This table collects the calculated band gap and mean nearest-neighbour distance of 14 crystals of space group P2_1/c. All values come from r2SCAN calculations carried out in the unnamed plane-wave code.

| crystal | band gap (eV) | mean nearest-neighbour distance (Å) |
|---|---|---|
| LaAs2 | 0.325 | 2.6675 |
| HfSe2 | 0.883 | 2.6630 |
| ZrS2 | 1.008 | 2.5472 |
| ZnP4 | 0.290 | 2.2346 |
| CuP2 | 1.011 | 2.2138 |
| Ca4GeN4 | 1.840 | 2.1143 |
| WO2 | 0.000 | 2.0242 |
| TaNO | 2.345 | 2.0221 |
| NbRuO4 | 0.000 | 1.9739 |
| MoO3 | 1.957 | 1.7641 |
| RbSeCF3 | 4.329 | 1.7259 |
| MgSiO3 | 5.644 | 1.6923 |
| V2O5 | 1.952 | 1.6722 |
| RbCOF3 | 7.166 | 1.5948 |

The band gaps and mean nearest-neighbour distances broadly run in opposite directions: crystals with a larger band gap mostly show a smaller mean nearest-neighbour distance. One departure from the tendency involves ZrS2 and NbRuO4. Although ZrS2 has the larger band gap of the two, at 1.008 eV against 0.000 eV, its mean nearest-neighbour distance of 2.5472 Å is larger than the 1.9739 Å of NbRuO4. The comparison of HfSe2 with WO2 gives a further exception. The band gap is 0.883 eV for HfSe2 and 0.000 eV for WO2, so HfSe2 has the larger band gap, yet its mean nearest-neighbour distance of 2.6630 Å is larger than the value of 2.0242 Å for WO2. The values of mean nearest-neighbour distance span the interval between RbCOF3, with 1.5948 Å, and LaAs2, with 2.6675 Å.